## Minimum direct gap and volume per atom of crystals of space group R3m

Using VASP with PBE+D3(BJ), we computed the minimum direct gap and volume per atom of 13 crystals of space group R3m, and the table reports the results. The mean atomic mass in the table is not a result of the calculations but follows directly from the formula.

\begin{tabular}{lrrr}
\hline
crystal & minimum direct gap (eV) & volume per atom (Å³) & mean atomic mass (u) \\
\hline
Sb2Te2Se & 0.2 & 29.544 & 116 \\
Bi4Te3S3 & 0.3 & 29.194 & 131 \\
AlGaSbAs & 0.4 & 25.738 & 73 \\
In2NCl & 0.7 & 22.340 & 70 \\
AgBiAsCl & 1.0 & 24.408 & 107 \\
In2PCl & 1.2 & 30.736 & 74 \\
TaVMo2O11 & 1.3 & 14.863 & 40 \\
Hg2PbI6 & 1.4 & 37.649 & 152 \\
WO2 & 1.5 & 11.567 & 72 \\
LaAgTeSe & 1.7 & 27.508 & 113 \\
LiLaPCl & 2.2 & 23.814 & 53 \\
Al2AsP & 2.2 & 21.464 & 40 \\
LuAgH2F2 & 2.7 & 14.054 & 54 \\
\hline
\end{tabular}

The volume per atom ranges from 11.567 Å³ for WO2 to 37.649 Å³ for Hg2PbI6. Crystals with a higher mean atomic mass tend to have a larger volume per atom as well, although the trend is not strict. WO2 runs against this trend. Its mean atomic mass is higher than that of LiLaPCl (72 u against 53 u), yet its volume per atom is smaller (11.567 Å³ against 23.814 Å³).